For 12 crystals of space group P4/mmm, I calculated the formation energy, mean nearest-neighbour distance and maximum zone-centre phonon frequency without LO shift with PET-OMat-S as implemented in UPET 0.3.1. The results are collected in the following table. The mean atomic mass follows from the formula alone and is not a result of the calculations.

| crystal | formation energy (eV/atom) | mean nearest-neighbour distance (Å) | max. phonon at Γ, no LO shift (cm⁻¹) | mean atomic mass (u) |
|---|---|---|---|---|
| CsMg4P3 | -0.671 | 2.73 | 351 | 40.4 |
| ZrTaSi2 | -0.379 | 2.63 | 405 | 82.1 |
| Zn3PtTeSe3 | -0.278 | 2.72 | 168 | 94.5 |
| Ir2SiGe | -0.261 | 2.60 | 406 | 121.3 |
| VNiIr2Si4 | -0.350 | 2.52 | 387 | 75.8 |
| TiAl | -0.413 | 2.83 | 290 | 37.4 |
| TaCo2Ru | -0.212 | 2.64 | 232 | 100.0 |
| Ta3NbMo4 | -0.158 | 2.80 | 238 | 127.4 |
| AlCd7 | 0.060 | 3.11 | 153 | 101.7 |
| BaNa2BrN | -0.700 | 2.70 | 315 | 55.4 |
| InSb | 0.069 | 3.07 | 108 | 118.3 |
| NiHg2 | 0.091 | 2.71 | 186 | 153.3 |

The lowest maximum zone-centre phonon frequency without LO shift in this set is that of InSb (108 cm⁻¹), and the highest is that of Ir2SiGe (406 cm⁻¹). There is a general tendency for the mean nearest-neighbour distance to be smaller when the maximum zone-centre phonon frequency without LO shift is higher. This does not hold for CsMg4P3 and TaCo2Ru. Although the maximum zone-centre phonon frequency without LO shift of CsMg4P3 is higher (351 cm⁻¹ compared with 232 cm⁻¹), its mean nearest-neighbour distance of 2.73 Å is larger than the 2.64 Å of TaCo2Ru. Likewise, TiAl does not follow the trend when compared with Zn3PtTeSe3. With a maximum zone-centre phonon frequency without LO shift of 290 cm⁻¹, TiAl exceeds the 168 cm⁻¹ of Zn3PtTeSe3, while its mean nearest-neighbour distance (2.83 Å) is larger than the 2.72 Å found for Zn3PtTeSe3. Separating the 3 crystals that contain silicon from the rest gives mean maximum zone-centre phonon frequencies without LO shift of 399 cm⁻¹ and 227 cm⁻¹, respectively.